# Table of distance to the site's neighbours, change in volume per atom and maximum atomic spin moment for point defects in crystals that contain molybdenum

Listed below are the calculated distance to the site's neighbours, change in volume per atom and maximum atomic spin moment of 6 point defects in crystals that contain molybdenum. All values come from rVV10 calculations carried out in the unnamed plane-wave code.

| crystal | crystal structure | defect | mean distance to neighbours (Å) | change in volume (%) | max. spin moment of an atom (μB) |
|---|---|---|---|---|---|
| MoTe2 | P6_3/mmc | Mg-doped, cell of 24 atoms | 2.91 | 1.677 | 0.52 |
| V2Mo2Te7Se | P3m1 | 25% Fe | 2.63 | −0.764 | 1.78 |
| MoS2 | R3m | I-doped, cell of 48 atoms | 2.82 | 2.306 | 0.19 |
| MoO3 | P2_1/m | In-doped, cell of 32 atoms | 2.13 | 0.827 | 1.33 |
| CrMoS4 | P-6m2 | 25% As | 2.59 | 3.848 | 0.87 |
| WMoTe4 | Cm | Cr-doped, cell of 36 atoms | 2.69 | −0.339 | 1.04 |

The largest distance to the site's neighbours in the table belongs to Mg-doped MoTe2, at 2.91 Å, and the smallest to In-doped MoO3, at 2.13 Å. The maximum atomic spin moment broadly runs against the distance to the site's neighbours: where the distance to the site's neighbours is larger, the maximum atomic spin moment is mostly smaller. One exception concerns Mg-doped MoTe2 and I-doped MoS2. The distance to the site's neighbours is larger for Mg-doped MoTe2 (2.91 Å) than for I-doped MoS2 (2.82 Å), while the maximum atomic spin moment of Mg-doped MoTe2, at 0.52 μB, is larger than that of I-doped MoS2, at 0.19 μB. The mean distance to the site's neighbours is 2.74 Å for the 3 crystals that contain tellurium and 2.51 Å for the others.